This file covers 11 films with (110) faces. Their work function, density of states near the Fermi level and mean nearest-neighbour distance are results of calculations with PBEsol in the unnamed code, not measured values.

| crystal | crystal structure | film | work function (eV) | DOS within 0.2 eV of the Fermi level (states/eV per atom) | mean nearest-neighbour distance (Å) |
|---|---|---|---|---|---|
| HfTaNbC3(110) | I4mm | 6.7 Å | 3.41 | 0.22 | 2.170 |
| Al2NiCu(110) | P4/mmm | 10.2 Å | 4.69 | 0.34 | 2.465 |
| ZnAlIr4B4(110) | C2/m | 11.3 Å | 4.95 | 0.49 | 2.168 |
| Ti3Mn3Rh3Ge2Sn(110) | – | 13 Å, Sn at the surface | 4.35 | 0.56 | 2.539 |
| ScVSi4(110) | F222 | 4.1 Å | 3.77 | 0.56 | 2.507 |
| ThSi2(110) | I4_1/amd | 4.3 Å | 3.71 | 0.61 | 2.619 |
| CoGe(110) | C2/m | 10.6 Å | 4.79 | 0.78 | 2.328 |
| TaNbRu2(110) | P4/mmm | 6.4 Å | 4.69 | 0.83 | 2.640 |
| Nb8In(110) | I4/mmm | 20.8 Å | 4.65 | 1.11 | 2.789 |
| Ta8Co(110) | I4/mmm | 6.8 Å | 4.91 | 1.15 | 2.712 |
| Pt(110) | fcc | 6.9 Å | 5.20 | 1.86 | 2.646 |

Nb8In(110) shows the largest mean nearest-neighbour distance in the set, 2.789 Å, while ZnAlIr4B4(110) shows the smallest, 2.168 Å. As a tendency, the mean nearest-neighbour distance is larger for crystals whose density of states near the Fermi level is higher. One case that departs from this is CoGe(110), whose density of states near the Fermi level of 0.78 states/eV per atom exceeds the 0.56 states/eV per atom of Ti3Mn3Rh3Ge2Sn(110), while its mean nearest-neighbour distance of 2.328 Å is smaller than the 2.539 Å of Ti3Mn3Rh3Ge2Sn(110).